## Computed maximum atomic spin moment, outward shift of the neighbours and defect formation energy across point defects in crystals that contain tin

For 8 point defects in crystals that contain tin, I calculated maximum atomic spin moment, outward shift of the neighbours and defect formation energy with r2SCAN in VASP 6.6.1, and the table collects them.

```
crystal     crystal structure                                      defect  max. spin moment of an atom (μB)  mean outward shift of neighbours (Å)  defect formation energy (eV)
HfSn3O8                  Cmmm  Sn vacancy (site 2 of 2), cell of 23 atoms                              0.66                                   0.1                         12.61
SnC                    P6_3mc  Sn vacancy (site 1 of 2), cell of 31 atoms                              0.41                                   0.2                          7.40
Zn4GeSnO8               F-43m                Zn vacancy, cell of 27 atoms                              0.19                                   0.1                          6.16
Zn2Sn3O8               P6_3mc  Zn vacancy (4-fold site), cell of 25 atoms                              0.47                                   0.1                          6.10
Si7Sn                   P-43m                Sn vacancy, cell of 31 atoms                              0.15                                  −0.2                          3.56
K5SnAs3                P2_1/c  As vacancy (6-fold site), cell of 35 atoms                              0.10                                  −0.1                          1.86
MnAuSn           half-Heusler                Au vacancy, cell of 23 atoms                              4.25                                  −0.2                          1.85
Mn2AlGaSn2               P4mm                Ga vacancy, cell of 23 atoms                              3.56                                   0.0                          1.04
```

Crystals with a larger outward shift of the neighbours mostly have a higher defect formation energy as well, though not in every case. Compare the Ga vacancy in Mn2AlGaSn2 with the Sn vacancy in Si7Sn: the Ga vacancy in Mn2AlGaSn2 has the larger outward shift of the neighbours, 0.0 Å against −0.2 Å, while its defect formation energy of 1.04 eV is lower than the 3.56 eV of the Sn vacancy in Si7Sn. For the 3 entries that contain oxygen, the mean outward shift of the neighbours comes to 0.1 Å. The remaining crystals average −0.1 Å. Defect energies are for the neutral state, taking the pure elements as the source and sink of atoms.